Electron–phonon coupling constant, Drude plasma energy and formation energy for a set of crystals that contain nickel

We computed the electron–phonon coupling constant, Drude plasma energy and formation energy of 9 crystals that contain nickel with PBEsol in the unnamed plane-wave code. The values are listed below.

| crystal | structure | electron–phonon coupling λ | Drude plasma energy (eV) | formation energy (eV/atom) |
|---|---|---|---|---|
| Ti2NiMo | Heusler | 0.1 | 3.7 | -0.300 |
| NiSb | NiAs type | 0.3 | 6.4 | -0.307 |
| ZrZnNi4 | F-43m | 0.2 | 2.8 | -0.437 |
| CaNi2Ge2 | I4/mmm | 0.4 | 5.3 | -0.589 |
| Ni2Pd2SiGe | P4mm | 0.1 | 3.5 | -0.616 |
| Al3NiRu2 | P4/mmm | 0.3 | 5.4 | -0.669 |
| Al3NiRu2 | P-3m1 | 0.1 | 5.0 | -0.706 |
| Al3NiPtRu | P4mm | 0.3 | 5.2 | -0.797 |
| CaNi2P2 | I4/mmm | 0.3 | 4.7 | -0.947 |

For these crystals, the formation energy and the electron–phonon coupling constant appear to vary independently of each other. Of all entries, Ti2NiMo shows the highest formation energy, at -0.300 eV/atom, while CaNi2P2 shows the lowest formation energy, at -0.947 eV/atom.